### Results for crystals of space group R3: band gap, volume per atom, formation energy and density

The table lists the band gap, volume per atom, formation energy and density of 8 crystals of space group R3. All values were calculated with r2SCAN in VASP 6.6.1.

| crystal | band gap (eV) | volume per atom (Å³) | formation energy (eV/atom) | density (g/cm³) |
|---|---|---|---|---|
| Al2Hg3S6 | 1.5 | 24.550 | -0.6576 | 5.215 |
| Ga3PN2 | 0.5 | 14.093 | -0.3919 | 5.266 |
| NaLiTaNbO6 | 3.7 | 11.325 | -2.8739 | 5.862 |
| Ag6SbPSe6 | 1.1 | 24.418 | -0.1470 | 6.187 |
| Al3Pd4Ge | 0.0 | 14.580 | -0.7853 | 8.247 |
| Ru4SiGe3 | 0.2 | 14.009 | -0.3566 | 9.635 |
| Ta3Nb3AlPt | 0.0 | 17.305 | -0.3432 | 12.518 |
| Ir3RuSi3Ge | 0.0 | 13.492 | -0.4454 | 12.841 |

The 3 crystals that contain germanium have a mean band gap of 0.1 eV. The others have a mean of 1.4 eV. The table shows a tendency. A higher density usually comes with a smaller band gap. Compare NaLiTaNbO6 with Al2Hg3S6. NaLiTaNbO6 has the higher density of the two, 5.862 g/cm³ against 5.215 g/cm³. Its band gap is still larger, 3.7 eV against 1.5 eV. This pair is an exception.